Below are 12 crystals of space group Cm with their longitudinal speed of sound, volume per atom and density, all calculated with MACE-MPA-0 using MACE.

| crystal | longitudinal speed of sound (km/s) | volume per atom (Å³) | density (g/cm³) |
|---|---|---|---|
| ZnHg3Se2S2 | 3.2 | 27.157 | 6.80 |
| AlGa4Sb2As3 | 4.3 | 25.908 | 4.96 |
| Zn3CdHg2Se3S3 | 3.6 | 25.043 | 5.76 |
| AlSbP2 | 4.2 | 24.161 | 3.62 |
| Al2GaAsP2 | 6.5 | 21.584 | 3.34 |
| Si5GeSn2C2 | 5.7 | 18.791 | 4.19 |
| HfSi3Ge2C2 | 5.2 | 14.933 | 6.01 |
| ZrHf4Ti3O4 | 5.2 | 14.352 | 9.77 |
| Ta5WN3 | 5.3 | 13.380 | 15.59 |
| Lu2SiGeO7 | 6.0 | 13.217 | 6.43 |
| In2SiGeO7 | 6.2 | 12.950 | 5.16 |
| YGa5N6 | 5.9 | 12.562 | 5.75 |

Al2GaAsP2 has the highest longitudinal speed of sound in the table, 6.5 km/s. ZnHg3Se2S2 has the lowest longitudinal speed of sound, 3.2 km/s. Crystals with a higher longitudinal speed of sound mostly have a smaller volume per atom. The tendency does not hold for Al2GaAsP2 against Ta5WN3. With a longitudinal speed of sound of 6.5 km/s against 5.3 km/s, Al2GaAsP2 still has a volume per atom of 21.584 Å³, which is larger than the 13.380 Å³ of Ta5WN3. Likewise, Si5GeSn2C2 has a higher longitudinal speed of sound than ZrHf4Ti3O4, 5.7 km/s compared with 5.2 km/s, and still its volume per atom is larger, 18.791 Å³ compared with 14.352 Å³. The 4 crystals that contain germanium have a mean longitudinal speed of sound of 5.8 km/s, the others one of 4.8 km/s.